The following table contains the densities of states near the Fermi level of 7 crystals of three elements. These values were obtained by calculation with WC, run in FLEUR MaX-R8.1. These calculations were based on structures that had earlier been relaxed with PBEsol. The column of mean atomic mass followed from the formula alone and was not part of the calculated results.

| crystal | DOS within 0.2 eV of the Fermi level (states/eV per atom) | mean atomic mass (u) |
|---|---|---|
| Cd4TeSe3 (R-3m) | 0.22 | 102 |
| ZrNi2Sb (P6_3/mmc) | 0.74 | 83 |
| TiCo6W (P-6m2) | 0.91 | 73 |
| CoCu4Ag (R-3m) | 0.93 | 70 |
| In2Ni3S2 (R-3m) | 0.46 | 67 |
| Nb3CN2 (I4/mmm) | 0.44 | 53 |
| Nb3VC4 (Pm-3m) | 0.45 | 47 |

Within this table, the mean atomic mass showed no consistent dependence on the density of states near the Fermi level. The density of states near the Fermi level ranged from 0.22 states/eV per atom for Cd4TeSe3 to 0.93 states/eV per atom for CoCu4Ag.